## Calculated lattice parameter a and maximum atomic spin moment for crystals of the Cu3Au type

We used VASP with PBEsol to calculate the lattice parameter a and maximum atomic spin moment of 13 crystals of the Cu3Au type, and the table summarizes what came out.

| crystal | a (Å) | max. spin moment of an atom (μB) |
|---|---|---|
| GdIn3 | 4.58 | 6.8 |
| GdPt3 | 4.08 | 6.8 |
| MnAu3 | 4.04 | 4.0 |
| FeAg3 | 3.98 | 3.0 |
| FeIr3 | 3.77 | 2.4 |
| Fe3Sb | 3.76 | 2.3 |
| Ti3Mn | 3.93 | 2.2 |
| CoPt3 | 3.83 | 1.9 |
| Co3Au | 3.64 | 1.7 |
| Mn3Ge | 3.59 | 1.7 |
| TiAg3 | 4.08 | 1.3 |
| Ni3Ag | 3.63 | 0.5 |
| Co3W | 3.55 | 0.2 |

The lattice parameter a and the maximum atomic spin moment broadly rise together: a larger lattice parameter a usually comes with a larger maximum atomic spin moment. A counterexample is TiAg3, whose lattice parameter a (4.08 Å) is larger than that of FeIr3 (3.77 Å) but whose maximum atomic spin moment (1.3 μB) is smaller than the value for FeIr3 (2.4 μB).

Taken as a group, the 3 crystals that contain cobalt average 1.3 μB in maximum atomic spin moment, against 3.1 μB for all other entries. MnAu3 and TiAg3 have nearly the same lattice parameter a (4.04 Å and 4.08 Å), yet their maximum atomic spin moment differs clearly, 4.0 μB against 1.3 μB.